# Calculated Young's modulus and mean nearest-neighbour distance for crystals that contain cadmium

UPET calculations with PET-MAD-S 1.6+D3(BJ) gave the Young's modulus and mean nearest-neighbour distance of the 8 crystals that contain cadmium set out in the table.

| crystal | structure | Young's modulus (GPa) | mean nearest-neighbour distance (Å) |
|---|---|---|---|
| TaVCdO6 | P-1 | 133.2 | 1.83 |
| Be2Cd2SeS3 | Pmm2 | 75.6 | 2.30 |
| Ga2CdS4 | spinel | 72.8 | 2.46 |
| Mg3CdSe2S2 | Cm | 49.2 | 2.48 |
| Zn2Cd2TeSe2S | P3 | 51.4 | 2.48 |
| Zn2Cd2TeSe2S | P31m | 51.8 | 2.49 |
| Cd2Cu3AgGe2Te8 | C2 | 48.0 | 2.61 |
| Cd2TeSe | Pmn2_1 | 36.7 | 2.69 |

Young's modulus runs from 36.7 GPa for Cd2TeSe up to 133.2 GPa for TaVCdO6. By and large, the mean nearest-neighbour distance falls as the Young's modulus rises. Crystals whose Young's modulus is higher tend to have a mean nearest-neighbour distance that is smaller.

It does not hold for Zn2Cd2TeSe2S (P31m) against Mg3CdSe2S2: Young's modulus 51.8 GPa against 49.2 GPa, but mean nearest-neighbour distance 2.49 Å against 2.48 Å, so the mean nearest-neighbour distance of Zn2Cd2TeSe2S (P31m) is larger. Averaged over the 4 crystals that contain tellurium, the Young's modulus is 47.0 GPa. For the remainder the average is 82.7 GPa.